# Work function and density of states near the Fermi level of films with (11-20) faces

This table covers 7 films with (11-20) faces. For each crystal it gives the work function and density of states near the Fermi level. The values come from calculations with vdW-DF, run in SIESTA. The geometries come from an earlier relaxation with PBE, a separate method.

```
crystal,crystal structure,film,work function (eV),DOS within 0.2 eV of the Fermi level (states/eV per atom)
Co2NiSiGe(11-20),P-6m2,5.7 Å,4.716,1.2
MoSiC2(11-20),P3m1,6.2 Å,4.579,0.4
Al2CuAg(11-20),R3m,7.2 Å,4.130,0.3
ZrHfCN(11-20),R3m,9.8 Å,2.932,0.4
NbN(11-20),WC type,7.4 Å,3.733,0.6
ZrAl(11-20),WC type,7.7 Å,2.840,0.8
Ti2CN(11-20),R-3m,9.1 Å,3.415,0.5
```

The density of states near the Fermi level does not follow the work function in any clear way here. No crystal in the table has a work function above that of Co2NiSiGe(11-20), which is 4.716 eV. None has a work function below that of ZrAl(11-20), which is 2.840 eV.